Crystals of space group I-4 compared by minimum direct gaps

For 7 crystals of space group I-4, the minimum direct gaps were calculated with AM05 in VASP 6.6.1, and the results are collected below. The calculations use crystal structures that had already been relaxed with another method, r2SCAN. The column with the mean atomic mass comes from the formula of each crystal, not from the calculations.

\begin{tabular}{lrr}
\hline
crystal & mean atomic mass (u) & minimum direct gap (eV) \\
\hline
Ga2HgSe4 & 93.70 & 0.980 \\
In2HgS4 & 79.78 & 1.182 \\
Ga2HgS4 & 66.90 & 1.648 \\
Si4Ge5Sn & 59.42 & 1.143 \\
Al2HgS4 & 54.68 & 2.163 \\
LaYV2O8 & 38.14 & 2.926 \\
Sc2TaVO8 & 37.48 & 2.510 \\
\hline
\end{tabular}

The mean atomic mass and the minimum direct gap largely run against each other: a higher mean atomic mass usually comes with a smaller minimum direct gap. In2HgS4 and Si4Ge5Sn provide a counterexample. The mean atomic mass of In2HgS4 is higher (79.78 u against 59.42 u), but the minimum direct gap of In2HgS4 is larger (1.182 eV against 1.143 eV).